We calculated the minimum direct gap, density and mean nearest-neighbour distance of 11 crystals of space group Cm that contain oxygen with AM05, using SIESTA 5.4.2. The results are summarized in the table.

<table>
<tr><th>crystal</th><th>minimum direct gap (eV)</th><th>density (g/cm³)</th><th>mean nearest-neighbour distance (Å)</th></tr>
<tr><td>KLaC2O6</td><td>4.1</td><td>3.6</td><td>1.552</td></tr>
<tr><td>Mg2TiSiO6</td><td>3.8</td><td>3.3</td><td>1.784</td></tr>
<tr><td>Zr2HfGeO8</td><td>3.6</td><td>5.8</td><td>1.992</td></tr>
<tr><td>HfSi2GeO8</td><td>3.6</td><td>5.7</td><td>1.815</td></tr>
<tr><td>BaSrTi2O6</td><td>2.4</td><td>5.6</td><td>2.056</td></tr>
<tr><td>Mg2SiSnO6</td><td>2.1</td><td>4.1</td><td>1.850</td></tr>
<tr><td>HfGeSn2O8</td><td>1.9</td><td>6.4</td><td>2.000</td></tr>
<tr><td>MgZnO2</td><td>1.9</td><td>4.2</td><td>1.980</td></tr>
<tr><td>HfNb2GeO8</td><td>1.5</td><td>5.6</td><td>1.943</td></tr>
<tr><td>Zn5CdO6</td><td>0.6</td><td>5.9</td><td>1.983</td></tr>
<tr><td>MgCd4O5</td><td>0.2</td><td>5.9</td><td>2.119</td></tr>
</table>

- Among these crystals, HfGeSn2O8 has the highest density (6.4 g/cm³) and Mg2TiSiO6 the lowest (3.3 g/cm³).
- On the whole, the mean nearest-neighbour distance and the density rise together: a larger mean nearest-neighbour distance mostly goes with a higher density.
- Compare BaSrTi2O6 with Zn5CdO6: the mean nearest-neighbour distance is 2.056 Å for BaSrTi2O6 and 1.983 Å for Zn5CdO6, so BaSrTi2O6 has the larger mean nearest-neighbour distance. Its density, however, is lower, 5.6 g/cm³ against 5.9 g/cm³.
- Taking only the 4 crystals that contain germanium, the density averages 5.9 g/cm³. The remaining crystals average 4.7 g/cm³.
- A similar mean nearest-neighbour distance does not mean a similar density. For Zr2HfGeO8 and MgZnO2, the mean nearest-neighbour distance is 1.992 Å and 1.980 Å, while the density is 5.8 g/cm³ and 4.2 g/cm³.